## Results for crystals that contain tin: Poisson's ratio, estimated Vickers hardness and minimum optical phonon frequency

Here we have 6 crystals that contain tin. Their Poisson's ratio, estimated Vickers hardness and minimum optical phonon frequency were computed with MACE-MPA-0, using MACE.

| crystal | structure | Poisson's ratio | estimated Vickers hardness (GPa) | min. optical phonon at Γ (cm⁻¹) |
|---|---|---|---|---|
| Si11Sn | P3m1 | 0.2719 | 6 | 50.08 |
| Ge3Sn3N8 | Imm2 | 0.2816 | 15 | 105.26 |
| Si2Ge3Sn | Imm2 | 0.2949 | 5 | 75.78 |
| SiGe7Sn2 | R3m | 0.3014 | 4 | 33.41 |
| SnC | wurtzite | 0.3176 | 7 | 86.28 |
| Ge2SnC | R3m | 0.3390 | 5 | 74.50 |

The minimum optical phonon frequency runs from 33.41 cm⁻¹ for SiGe7Sn2 up to 105.26 cm⁻¹ for Ge3Sn3N8. If you compare crystals two at a time, the one with the higher estimated Vickers hardness mostly also has the higher minimum optical phonon frequency. Look at Si11Sn and Si2Ge3Sn to see that the rule is not strict: Si11Sn has a higher estimated Vickers hardness (6 GPa against 5 GPa), but a lower minimum optical phonon frequency (50.08 cm⁻¹ against 75.78 cm⁻¹).